Table of point defects in crystals that contain tellurium with their maximum shift of a host atom, density of states near the Fermi level and defect formation energy

Here are 17 point defects in crystals that contain tellurium with their maximum shift of a host atom, density of states near the Fermi level and defect formation energy. The values come from PBEsol calculations run in the unnamed plane-wave code.

```json
[
  {"crystal": "GeSn2Te4", "crystal structure": "C2/m", "defect": "Kr interstitial, cell of 36 atoms", "max. shift of a host atom (Å)": 3.15, "DOS within 0.4 eV of the Fermi level (states/eV per atom)": 0.43, "defect formation energy (eV)": 2.24},
  {"crystal": "Ga2FeTe4", "crystal structure": "P-42m", "defect": "Ga vacancy, cell of 27 atoms", "max. shift of a host atom (Å)": 0.66, "DOS within 0.4 eV of the Fermi level (states/eV per atom)": 0.54, "defect formation energy (eV)": 1.40},
  {"crystal": "SnSb2Te2S2", "crystal structure": "R-3m", "defect": "Te vacancy, cell of 27 atoms", "max. shift of a host atom (Å)": 0.63, "DOS within 0.4 eV of the Fermi level (states/eV per atom)": 0.41, "defect formation energy (eV)": 0.53},
  {"crystal": "AuPd2Te6", "crystal structure": "P-31m", "defect": "Pd-on-Te antisite, cell of 27 atoms", "max. shift of a host atom (Å)": 0.40, "DOS within 0.4 eV of the Fermi level (states/eV per atom)": 0.49, "defect formation energy (eV)": 0.40},
  {"crystal": "NbWTe4", "crystal structure": "–", "defect": "Nb vacancy, sheet, cell of 35 atoms", "max. shift of a host atom (Å)": 0.38, "DOS within 0.4 eV of the Fermi level (states/eV per atom)": 0.54, "defect formation energy (eV)": 2.84},
  {"crystal": "Cu3SbTe4", "crystal structure": "I-42m", "defect": "Cu-on-Sb antisite, cell of 40 atoms", "max. shift of a host atom (Å)": 0.29, "DOS within 0.4 eV of the Fermi level (states/eV per atom)": 0.47, "defect formation energy (eV)": 0.21},
  {"crystal": "ReMoTe2S2", "crystal structure": "Imm2", "defect": "S-on-Mo antisite, cell of 24 atoms", "max. shift of a host atom (Å)": 0.27, "DOS within 0.4 eV of the Fermi level (states/eV per atom)": 0.40, "defect formation energy (eV)": 3.15},
  {"crystal": "GeSb2Te4", "crystal structure": "R-3m", "defect": "Sb vacancy, cell of 27 atoms", "max. shift of a host atom (Å)": 0.24, "DOS within 0.4 eV of the Fermi level (states/eV per atom)": 0.49, "defect formation energy (eV)": 0.66},
  {"crystal": "Mg4CdTe4Se", "crystal structure": "R-3m", "defect": "Li interstitial, cell of 31 atoms", "max. shift of a host atom (Å)": 0.23, "DOS within 0.4 eV of the Fermi level (states/eV per atom)": 0.07, "defect formation energy (eV)": -0.82},
  {"crystal": "Ag3BiTe4", "crystal structure": "C2/m", "defect": "Te vacancy (next to 4 Ag and 2 Bi), cell of 23 atoms", "max. shift of a host atom (Å)": 0.21, "DOS within 0.4 eV of the Fermi level (states/eV per atom)": 0.39, "defect formation energy (eV)": 1.12},
  {"crystal": "CuBiTeO", "crystal structure": "P4/nmm", "defect": "Cu-on-Te antisite, cell of 32 atoms", "max. shift of a host atom (Å)": 0.21, "DOS within 0.4 eV of the Fermi level (states/eV per atom)": 0.22, "defect formation energy (eV)": 2.44},
  {"crystal": "Ga2In2Te5S", "crystal structure": "Cm", "defect": "S-on-Te antisite (next to 1 Ga and 2 In), cell of 30 atoms", "max. shift of a host atom (Å)": 0.18, "DOS within 0.4 eV of the Fermi level (states/eV per atom)": 0.10, "defect formation energy (eV)": -0.54},
  {"crystal": "ScSbTe2Se", "crystal structure": "R3m", "defect": "Sb-on-Te antisite (next to 3 Sb), −1% biaxial strain in the (0001) plane, cell of 35 atoms", "max. shift of a host atom (Å)": 0.16, "DOS within 0.4 eV of the Fermi level (states/eV per atom)": 0.11, "defect formation energy (eV)": 0.14},
  {"crystal": "Y4TeSe2", "crystal structure": "R-3m", "defect": "Se interstitial, cell of 29 atoms", "max. shift of a host atom (Å)": 0.15, "DOS within 0.4 eV of the Fermi level (states/eV per atom)": 0.47, "defect formation energy (eV)": -3.43},
  {"crystal": "Cr5Te8", "crystal structure": "C2/m", "defect": "Cr interstitial, cell of 27 atoms", "max. shift of a host atom (Å)": 0.10, "DOS within 0.4 eV of the Fermi level (states/eV per atom)": 0.46, "defect formation energy (eV)": 0.95},
  {"crystal": "ThSbTe", "crystal structure": "P4/nmm", "defect": "Th vacancy, cell of 23 atoms", "max. shift of a host atom (Å)": 0.07, "DOS within 0.4 eV of the Fermi level (states/eV per atom)": 0.30, "defect formation energy (eV)": 1.91},
  {"crystal": "Y8SbAs3Te4", "crystal structure": "R-3m", "defect": "As vacancy, cell of 31 atoms", "max. shift of a host atom (Å)": 0.06, "DOS within 0.4 eV of the Fermi level (states/eV per atom)": 0.42, "defect formation energy (eV)": 4.12}
]
```

At the top end for defect formation energy is the As vacancy in Y8SbAs3Te4 with 4.12 eV. At the bottom is the Se interstitial in Y4TeSe2 with −3.43 eV. I don't see any clear relation between the density of states near the Fermi level and the defect formation energy in this table.

Note on the defects: they are neutral, and the reference for added or removed atoms is the pure elements.